Computed minimum direct gap and mean nearest-neighbour distance of crystals that contain rhodium

Using GPAW at the MS2 level, we obtain the minimum direct gap and mean nearest-neighbour distance of 7 crystals that contain rhodium, listed in the table. We take the mean atomic mass directly from the formula, not from the calculations.

```
crystal     structure  minimum direct gap (eV)  mean nearest-neighbour distance (Å)  mean atomic mass (u)
HfRhAs   half-Heusler                    0.479                               2.6067                 118.8
NbRhSi   half-Heusler                    0.979                               2.5401                  74.6
NbRhSn   half-Heusler                    1.100                               2.6582                 104.8
NbRhGe   half-Heusler                    1.173                               2.5628                  89.5
NbRhPb   half-Heusler                    1.238                               2.6923                 134.3
ZrRhAs   half-Heusler                    1.449                               2.6209                  89.7
LiRhO2           R-3m                    2.113                               2.0994                  35.5
```

The mean nearest-neighbour distance is largest for NbRhPb, at 2.6923 Å, and smallest for LiRhO2, at 2.0994 Å. Sorting by mean atomic mass, we find that the mean nearest-neighbour distance mostly rises along with it. A comparison of HfRhAs and NbRhSn runs against this tendency. HfRhAs has the higher mean atomic mass of the two (118.8 u against 104.8 u), while its mean nearest-neighbour distance (2.6067 Å) is smaller than that of NbRhSn (2.6582 Å). Going down the group in the series NbRhSi 2.5401 Å, NbRhGe 2.5628 Å, NbRhSn 2.6582 Å, NbRhPb 2.6923 Å, we see the mean nearest-neighbour distance increase step by step.